# Calculated electron affinity, minimum direct gap and ionisation energy of sheets that contain bromine

For 10 sheets that contain bromine, the electron affinity, minimum direct gap and ionisation energy listed here come from calculations with r2SCAN+rVV10, carried out in VASP 6.6.1. Before these calculations, the crystal structures had been relaxed with a different method, PBE+D3(BJ).

```json
[
  {"crystal": "Mg2BrCl3", "form": "single layer", "electron affinity (eV)": 1.772, "minimum direct gap (eV)": 6.470, "ionisation energy (eV)": 8.242},
  {"crystal": "YBr3", "form": "3 layers", "electron affinity (eV)": 3.509, "minimum direct gap (eV)": 4.231, "ionisation energy (eV)": 7.740},
  {"crystal": "InBrO", "form": "single layer", "electron affinity (eV)": 4.633, "minimum direct gap (eV)": 3.007, "ionisation energy (eV)": 7.555},
  {"crystal": "HfBrN", "form": "single layer", "electron affinity (eV)": 4.236, "minimum direct gap (eV)": 2.760, "ionisation energy (eV)": 6.559},
  {"crystal": "BiSbBr6", "form": "3 layers", "electron affinity (eV)": 4.212, "minimum direct gap (eV)": 2.700, "ionisation energy (eV)": 6.911},
  {"crystal": "SbBrO", "form": "2 layers", "electron affinity (eV)": 5.042, "minimum direct gap (eV)": 2.569, "ionisation energy (eV)": 6.901},
  {"crystal": "CdHgBr4", "form": "2 layers", "electron affinity (eV)": 4.898, "minimum direct gap (eV)": 2.429, "ionisation energy (eV)": 7.327},
  {"crystal": "ZrBrN", "form": "turned 180°, Br over N", "electron affinity (eV)": 4.687, "minimum direct gap (eV)": 2.345, "ionisation energy (eV)": 6.512},
  {"crystal": "NbIBrO", "form": "2 layers", "electron affinity (eV)": 4.495, "minimum direct gap (eV)": 1.118, "ionisation energy (eV)": 5.613},
  {"crystal": "TiBrN", "form": "single layer", "electron affinity (eV)": 5.672, "minimum direct gap (eV)": 0.881, "ionisation energy (eV)": 6.554}
]
```

In most cases, the crystals with the higher ionisation energy are also the ones with the larger minimum direct gap. Not every crystal follows suit. Although CdHgBr4 exceeds HfBrN in ionisation energy, with 7.327 eV against 6.559 eV, its minimum direct gap of 2.429 eV is smaller than that of HfBrN, which is 2.760 eV.